For 10 crystals of three elements, we calculated effective hole mass and effective electron mass with PBEsol, using VASP. The results are given in the following table. The mean atomic mass listed in the table is not a calculated result. It follows directly from the chemical formula.

```
crystal  structure  mean atomic mass (u)  hole mass (mₑ)  electron mass (mₑ)
BaHfS3        P4mm                    82             0.6               0.214
Mg2PCl       P-6m2                    29             0.6               0.285
Al2AsP       F-43m                    40             0.3               0.309
K4I3Cl       Pm-3m                    72             1.0               0.349
Sc5AlN6      P-6m2                    28             0.4               0.424
LiAlO2    P4_12_12                    16             2.5               0.474
LiVF3          R3c                    23             4.5               0.608
ZrTiO4          C2                    34             1.3               1.161
MgCrO4    I4_1/amd                    23             3.5               1.452
TiSiO4     P-42_1m                    23             1.8               2.084
```

The largest effective electron mass in the table belongs to TiSiO4, at 2.084 mₑ, and the smallest to BaHfS3, at 0.214 mₑ. When the crystals are compared pairwise, the one with the larger effective hole mass mostly has the larger effective electron mass too. An exception is found in LiVF3 and TiSiO4. The effective hole mass is 4.5 mₑ for LiVF3 and 1.8 mₑ for TiSiO4, so LiVF3 has the larger effective hole mass, while its effective electron mass, 0.608 mₑ, is smaller than that of TiSiO4, 2.084 mₑ. The same kind of deviation is seen between BaHfS3 and Al2AsP. The effective hole mass of BaHfS3 is larger than that of Al2AsP (0.6 mₑ and 0.3 mₑ), and yet the effective electron mass of BaHfS3 is smaller, at 0.214 mₑ against 0.309 mₑ.